## Volume per atom and density of crystals of the CsCl type

The table below lists the volume per atom and density of 11 crystals of the CsCl type, as calculated with SevenNet-l3i5 in SevenNet. The mean atomic mass given in the table is derived from the composition rather than from the calculations.

```
crystal  volume per atom (Å³)  mean atomic mass (u)  density (g/cm³)
WSi                    14.328                105.96             12.3
CoW                    13.597                121.39             14.8
YAl                    23.441                 57.94              4.1
MnNi                   12.415                 56.82              7.6
MnPt                   15.293                125.01             13.6
MnAl                   12.805                 40.96              5.3
RuGe                   13.975                 86.85             10.3
NiSn                   16.511                 88.70              8.9
MnPd                   15.296                 80.68              8.8
AuW                    17.018                190.41             18.6
CsCl                   37.505                 84.18              3.7
```

The values of the mean atomic mass and the volume per atom vary independently of each other in this table, as far as can be seen.